### The ionisation energy, electron affinity and band gap of films with (110) faces

This table covers 6 films with (110) faces. Their ionisation energy, electron affinity and band gap were obtained from calculations with LDA in CP2K 2026.2. A relaxation with r2SCAN preceded these calculations and supplied the crystal structures.

```
crystal        crystal structure             film  ionisation energy (eV)  electron affinity (eV)  band gap (eV)
SiGe(110)                   Imm2  3.4 Å, H-capped                   4.778                    2.93          1.848
MgO(110)               rock salt           10.4 Å                   4.908                    2.96          1.947
RbKIBr(110)               P4/mmm           13.8 Å                   6.003                    2.17          3.833
ZnS(110)             zinc blende            7.6 Å                   6.097                    3.74          2.361
ZnO(110)             zinc blende            8.1 Å                   6.269                    5.06          1.214
Na3BrCl2(110)             I4/mmm            5.7 Å                   6.984                    2.36          4.622
```

Crystals with a larger electron affinity generally have a smaller band gap. Take ZnS(110) and SiGe(110). The electron affinity of ZnS(110) is larger, 3.74 eV against 2.93 eV, but its band gap, 2.361 eV, is larger than that of SiGe(110), 1.848 eV. Na3BrCl2(110) shows the largest band gap in the table (4.622 eV), while ZnO(110) shows the smallest band gap (1.214 eV).